Using VASP and TPSS, we obtained the maximum atomic spin moments of 8 crystals of four elements, listed in the table that follows. The crystal structures had been relaxed with r2SCAN before these calculations. The mean atomic mass needs no calculation beyond the formula of each crystal.

<table>
<tr><th>crystal</th><th>max. spin moment of an atom (μB)</th><th>mean atomic mass (u)</th></tr>
<tr><td>Ba3Ta2NiO9 (P-3m1)</td><td>1.6</td><td>65</td></tr>
<tr><td>Al7Co3Ni2Pt2 (P2/m)</td><td>0.9</td><td>62</td></tr>
<tr><td>Al7CoNi4Pt2 (Pm)</td><td>0.6</td><td>62</td></tr>
<tr><td>Hf2NbFeO8 (Cmm2)</td><td>2.7</td><td>53</td></tr>
<tr><td>YNbMn2O6 (Cc)</td><td>4.4</td><td>39</td></tr>
<tr><td>Ti3CrAlN5 (Cm)</td><td>2.0</td><td>29</td></tr>
<tr><td>CaMgMn3O8 (Cm)</td><td>2.8</td><td>27</td></tr>
<tr><td>Mg2ZnCoF8 (P-1)</td><td>2.7</td><td>27</td></tr>
</table>

As a rule, though not a strict one, the maximum atomic spin moment decreases as the mean atomic mass increases. Compare YNbMn2O6 and Mg2ZnCoF8. YNbMn2O6 has the higher mean atomic mass, 39 u against 27 u, yet the maximum atomic spin moment of YNbMn2O6, at 4.4 μB, is larger than the 2.7 μB of Mg2ZnCoF8. The maximum atomic spin moment ranges from 0.6 μB for Al7CoNi4Pt2 to 4.4 μB for YNbMn2O6.